### Computed volume per atom, formation energy, band gap and density of crystals of space group Pmm2 that contain oxygen

This table covers 14 crystals of space group Pmm2 that contain oxygen. Their volume per atom, formation energy, band gap and density were obtained from calculations with LDA in VASP 6.6.1.

```
crystal     volume per atom (Å³)  formation energy (eV/atom)  band gap (eV)  density (g/cm³)
ZrRuPb2O6                   13.0                      -2.031            0.0              9.0
ScNbPb2O6                   13.2                      -2.647            2.2              8.1
ZrTi2Pb3O9                  12.9                      -2.721            1.9              8.2
BaZrSnPbO6                  13.9                      -2.725            3.2              7.8
Zr2TiGeO8                   10.2                      -3.156            2.0              5.8
SrZr2PbO6                   14.0                      -3.250            3.4              6.8
Hf2TiMoO8                   10.0                      -3.296            0.0              8.7
Zr3GeO8                     10.7                      -3.316            2.1              6.2
Zr2TiSiO8                   10.1                      -3.317            2.3              5.3
ZrHf2GeO8                   10.4                      -3.334            1.2              8.6
KScTi2O6                    11.9                      -3.356            2.9              3.9
Zr3SiO8                     10.4                      -3.485            2.9              5.7
Hf2TiNbO8                   10.1                      -3.525            0.0              8.5
BaCaZr2O6                   14.1                      -3.640            3.2              5.4
```

- A mean band gap of 0.4 eV applies to the 3 crystals that contain hafnium, while the rest average 2.4 eV.
- Crystals with a higher density generally have a smaller band gap.
- SrZr2PbO6 has a higher density than Zr2TiSiO8 (6.8 g/cm³ against 5.3 g/cm³), yet its band gap is larger, at 3.4 eV against 2.3 eV.
- Likewise, BaZrSnPbO6 and Zr2TiGeO8 do not follow the pattern. With 7.8 g/cm³, BaZrSnPbO6 has the higher density of the two, compared with 5.8 g/cm³ for Zr2TiGeO8, yet the band gap of BaZrSnPbO6 (3.2 eV) is larger than that of Zr2TiGeO8 (2.0 eV).

As is usual for LDA, the volumes come out slightly too small and the densities correspondingly slightly too large.